## Point defects in crystals that contain nitrogen and their calculated change in volume per atom, density of states near the Fermi level and distance to the site's neighbours

The following values of change in volume per atom, density of states near the Fermi level and distance to the site's neighbours were obtained from PBEsol calculations in VASP for 11 point defects in crystals that contain nitrogen.

| crystal | crystal structure | defect | change in volume (%) | DOS within 0.4 eV of the Fermi level (states/eV per atom) | mean distance to neighbours (Å) |
|---|---|---|---|---|---|
| Nb2MoN3 | P-6m2 | C-doped, cell of 24 atoms | 0.238 | 0.24 | 2.1940 |
| Ti2N | I4_1/amd | 10% C | 0.593 | 0.48 | 2.0695 |
| Ga3As2N | P3m1 | Si-doped, cell of 24 atoms | -0.612 | 0.14 | 2.3372 |
| Hf2VN3 | P-3m1 | 8.33% Zr | 0.213 | 0.48 | 2.2443 |
| HfTi2N3 | P-3m1 | 12.5% Mo | 0.352 | 0.37 | 2.1808 |
| ZrHf4N5 | I4/mmm | 20% O | -0.231 | 0.32 | 2.2621 |
| ZrTiN2 | R-3m | 25% V | -0.876 | 0.39 | 2.1408 |
| TiCrN2 | P4/mmm | 12.5% Mo | 0.765 | 0.47 | 2.1394 |
| ZrHfCN | R3m | 14.3% O | 0.056 | 0.24 | 2.3481 |
| Ti2CN | R-3m | Mo-doped, cell of 28 atoms | 0.272 | 0.31 | 2.1508 |
| AlGa3PN3 | P3m1 | S-doped, cell of 32 atoms | 4.621 | 0.10 | 2.3062 |

The mean density of states near the Fermi level is 0.40 states/eV per atom for the 5 crystals that contain titanium and 0.25 states/eV per atom for the others. The table shows a tendency for the density of states near the Fermi level to be lower in crystals whose distance to the site's neighbours is larger. The tendency does not hold for every pair. For Hf2VN3 with 8.33% Zr, the distance to the site's neighbours is larger than for Mo-doped Ti2CN (2.2443 Å and 2.1508 Å), but the density of states near the Fermi level is higher (0.48 states/eV per atom and 0.31 states/eV per atom). A further exception is ZrHf4N5 with 20% O. Its distance to the site's neighbours of 2.2621 Å is larger than the 2.1940 Å of C-doped Nb2MoN3, yet its density of states near the Fermi level, 0.32 states/eV per atom, is higher than that of C-doped Nb2MoN3 (0.24 states/eV per atom).